The table below lists the density of states near the Fermi level, density, mean nearest-neighbour distance and bulk modulus of 8 crystals of two elements, calculated with LDA in VASP 6.6.1.

<table>
<tr><th>crystal</th><th>structure</th><th>DOS within 0.2 eV of the Fermi level (states/eV per atom)</th><th>density (g/cm³)</th><th>mean nearest-neighbour distance (Å)</th><th>bulk modulus (GPa)</th></tr>
<tr><td>ZrSi</td><td>rock salt</td><td>0.24</td><td>5.287</td><td>2.66</td><td>126</td></tr>
<tr><td>LiZn</td><td>CsCl type</td><td>0.29</td><td>4.553</td><td>2.58</td><td>46</td></tr>
<tr><td>PtSn2</td><td>fluorite</td><td>0.34</td><td>10.854</td><td>2.78</td><td>114</td></tr>
<tr><td>AlAs</td><td>rock salt</td><td>0.39</td><td>4.752</td><td>2.61</td><td>93</td></tr>
<tr><td>BePd</td><td>CsCl type</td><td>0.40</td><td>8.945</td><td>2.41</td><td>207</td></tr>
<tr><td>YRh</td><td>CsCl type</td><td>0.52</td><td>8.447</td><td>2.90</td><td>132</td></tr>
<tr><td>AlNi2</td><td>I4/mmm</td><td>0.60</td><td>7.324</td><td>2.41</td><td>203</td></tr>
<tr><td>AlRu3</td><td>Fm-3m</td><td>1.25</td><td>10.287</td><td>2.59</td><td>281</td></tr>
</table>

The density of states near the Fermi level is highest for AlRu3, where it reaches 1.25 states/eV per atom, and lowest for ZrSi, where it comes to 0.24 states/eV per atom. On the whole, crystals with a higher density of states near the Fermi level also tend to have a higher bulk modulus, although the trend is not without exceptions.

AlAs is one case that doesn't fit. Its density of states near the Fermi level of 0.39 states/eV per atom is higher than the 0.24 states/eV per atom of ZrSi. Its bulk modulus of 93 GPa is lower than the 126 GPa of ZrSi. Splitting the table into the 3 crystals that contain aluminium and those that do not, we find mean values of the density of states near the Fermi level of 0.75 states/eV per atom and 0.36 states/eV per atom respectively.